On the Young's modulus and Poisson's ratio of elemental crystals

Each of the 8 elemental crystals in the table has been treated with PBE in SIESTA 5.4.2, and the Young's modulus and Poisson's ratio given there are the results of these calculations.

| crystal | structure | Young's modulus (GPa) | Poisson's ratio |
|---|---|---|---|
| Li | fcc | 15 | 0.3208 |
| Na | bcc | 11 | 0.3014 |
| Li | hcp | 18 | 0.2941 |
| Te | P3_221 | 48 | 0.2661 |
| Mg | C2/m | 53 | 0.2641 |
| Sn | diamond | 52 | 0.2624 |
| Ba | bcc | 36 | 0.1863 |
| C | diamond | 1085 | 0.0715 |

A higher Young's modulus generally goes along with a lower Poisson's ratio in this table. Counter to this trend, the Young's modulus of Mg (53 GPa) is higher than that of Ba (36 GPa), and yet the Poisson's ratio of Mg (0.2641) is higher than that of Ba (0.1863). The highest Poisson's ratio in the table, 0.3208, belongs to Li (fcc), whereas C has the lowest, 0.0715.